### Gap between filled and empty levels and maximum atomic spin moment across a set of hydrogen interstitials in crystals that contain hydrogen

The table gives calculated values of the gap between filled and empty levels and maximum atomic spin moment for 6 hydrogen interstitials in crystals that contain hydrogen. The calculations were done in Quantum ESPRESSO with PBEsol.

\begin{tabular}{lrrrr}
\hline
crystal & crystal structure & defect & gap between filled and empty levels (eV) & max. spin moment of an atom (μB) \\
\hline
FeH2SO5 & C2/c & H interstitial, cell of 37 atoms & 0.00 & 3.185 \\
AlHO2 & Pmn2\_1 & H interstitial, cell of 33 atoms & 1.43 & 0.435 \\
MgH4C4O4 & C2 & H interstitial, cell of 27 atoms & 0.87 & 0.141 \\
NaH & I4/mmm & H interstitial, +0.5\% biaxial strain in the (001) plane, cell of 33 atoms & 0.29 & 0.061 \\
BaHCl & P4/nmm & H interstitial, cell of 25 atoms & 0.21 & 0.047 \\
RbH & rock salt & H interstitial, cell of 33 atoms & 0.48 & 0.018 \\
\hline
\end{tabular}

The maximum atomic spin moment ranges from 0.018 μB for the H interstitial in RbH up to 3.185 μB for the H interstitial in FeH2SO5. In this table, there is no clear relation between the maximum atomic spin moment and the gap between filled and empty levels. A mean maximum atomic spin moment of 1.254 μB is found for the 3 crystals that contain oxygen, while the other crystals have a mean of 0.042 μB.